We calculated the minimum direct gaps of 8 crystals that contain chlorine. The method was PBEsol, and the program was CP2K 2026.2. The crystal structures were relaxed beforehand with PBE. The mean atomic mass comes from the formula alone, not from the calculations.

| crystal | mean atomic mass (u) | minimum direct gap (eV) |
|---|---|---|
| Cs2LiYCl6 (Fm-3m) | 57 | 4.83 |
| LaClO (P4/nmm) | 63 | 4.43 |
| CsMgCl3 (P6_3/mmc) | 53 | 4.86 |
| LiAg3Cl4 (C2/m) | 59 | 1.25 |
| YClO (P4/nmm) | 47 | 5.15 |
| Cs2Pb2Br3Cl3 (P-4m2) | 103 | 1.70 |
| PbSbClO2 (Cmcm) | 79 | 1.80 |
| LiInTl2Cl6 (P-3m1) | 74 | 3.39 |

The mean atomic mass and the minimum direct gap tend to move in opposite ways. A higher mean atomic mass usually comes with a smaller minimum direct gap. LiAg3Cl4 and PbSbClO2 are a counterexample. With 79 u against 59 u, PbSbClO2 has the higher mean atomic mass. But its minimum direct gap is larger: 1.80 eV, against 1.25 eV for LiAg3Cl4. The minimum direct gap ranges from 1.25 eV for LiAg3Cl4 to 5.15 eV for YClO.